**Calculated Poisson's ratio and volume per atom of crystals of four elements**

Calculations with SevenNet-l3i5+D3(BJ) in SevenNet 0.13.0 were carried out for 13 crystals of four elements, and the resulting Poisson's ratio and volume per atom are tabulated below. The mean atomic mass is not a result of the calculations but follows directly from the chemical formula.

```
crystal	structure	mean atomic mass (u)	Poisson's ratio	volume per atom (Å³)
GeSn3Bi4O14	R-3m	67.67	0.328	13.4
WMo3Te2S6	Pm	76.60	0.356	19.0
Al4GaAsP4	I-4	37.65	0.310	20.7
In4Te2SeS	P3m1	103.19	0.340	31.9
NaTi2BiO6	P4mm	42.37	0.295	12.4
MgZnCdO3	P2_1/m	41.68	0.329	10.8
Li4Ta3NbO12	R3	42.78	0.275	10.7
Li2Ga2Se3S	C2	52.79	0.322	21.9
Al2GaInO6	R3	33.45	0.279	9.8
RbGaH8N4	P4/n	15.66	0.235	10.3
AgCNO	P2_1/m	37.47	0.300	14.4
CdHgTeSe	R3m	129.89	0.387	32.0
ZrHfSeS5	Pm	63.62	0.303	20.7
```

The highest Poisson's ratio in the table is found for CdHgTeSe, at 0.387, and the lowest Poisson's ratio for RbGaH8N4, at 0.235. Crystals with a higher Poisson's ratio are generally found to have a higher mean atomic mass as well, although the trend is not followed in every case. The trend does not hold for MgZnCdO3 and ZrHfSeS5: although MgZnCdO3 has the higher Poisson's ratio of the two (0.329 against 0.303), its mean atomic mass of 41.68 u is lower than the 63.62 u of ZrHfSeS5.